For 9 crystals of three elements we computed the Poisson's ratio, maximum zone-centre phonon frequency without LO shift, shear modulus and minimum optical phonon frequency with SevenNet-l3i5 in SevenNet, and the results are collected in the table.

\begin{tabular}{lrrrr}
\hline
crystal & Poisson's ratio & max. phonon at Γ, no LO shift (cm⁻¹) & shear modulus (GPa) & min. optical phonon at Γ (cm⁻¹) \\
\hline
Ba2As2O5 (P2\_1/c) & 0.275 & 731.0 & 19 & 39 \\
VMnO4 (Cmmm) & 0.336 & 667.5 & 77 & 142 \\
HfTaC2 (P-3m1) & 0.273 & 652.7 & 142 & 62 \\
ZrNbN2 (P-6) & 0.320 & 631.7 & 105 & 136 \\
TiTaN2 (P3m1) & 0.422 & 518.8 & 36 & 113 \\
La4Te3N2 (Pnnm) & 0.294 & 466.6 & 22 & 32 \\
In2TlP3 (P3m1) & 0.241 & 327.0 & 32 & 47 \\
In4SbP3 (Amm2) & 0.267 & 312.6 & 25 & 43 \\
VCd2Ge (P4/mmm) & 0.429 & 153.0 & 10 & 54 \\
\hline
\end{tabular}

Crystals with a higher shear modulus tend to have a higher minimum optical phonon frequency as well, though this is not a strict rule. The tendency does not hold for HfTaC2 and VMnO4. The shear modulus of HfTaC2 is higher, 142 GPa compared with 77 GPa, but its minimum optical phonon frequency, 62 cm⁻¹, is lower than that of VMnO4, 142 cm⁻¹. Another exception appears when La4Te3N2 is compared with VCd2Ge. Although La4Te3N2 has the higher shear modulus of the two (22 GPa versus 10 GPa), its minimum optical phonon frequency of 32 cm⁻¹ is lower than the value of 54 cm⁻¹ found for VCd2Ge. Among these crystals, VCd2Ge has the lowest shear modulus, 10 GPa, while HfTaC2 has the highest shear modulus, 142 GPa.